**Point defects in crystals that contain chlorine: maximum atomic spin moment and gap between filled and empty levels**

Here we collect 7 point defects in crystals that contain chlorine. For each, the maximum atomic spin moment and gap between filled and empty levels were calculated with LDA, using SIESTA. The crystal structures were not relaxed with the same method. That step had already been done with PBE+D3(BJ).

\begin{tabular}{lrrrr}
\hline
crystal & crystal structure & defect & max. spin moment of an atom (μB) & gap between filled and empty levels (eV) \\
\hline
ZrHfN2Cl2 & R3m & Zr interstitial, cell of 25 atoms & 1.2 & 0.000 \\
CaMgCl4 & C2/m & Se-doped, cell of 36 atoms & 0.7 & 0.259 \\
HfTiCl8 & P2 & Cl vacancy (site 4 of 4), cell of 29 atoms & 0.6 & 0.034 \\
Mg3Cl5F & P3m1 & Cl interstitial, cell of 37 atoms & 0.5 & 0.586 \\
HfNCl & R-3m & F interstitial, cell of 25 atoms & 0.4 & 0.000 \\
HfCl4 & P2/c & Cl vacancy (1-fold site), cell of 29 atoms & 0.4 & 0.338 \\
MgCl2 & R-3m & Mg vacancy, +2\% biaxial strain in the (0001) plane, cell of 35 atoms & 0.3 & 0.000 \\
\hline
\end{tabular}

If we compare the maximum atomic spin moment with the gap between filled and empty levels, no consistent pattern appears for these crystals.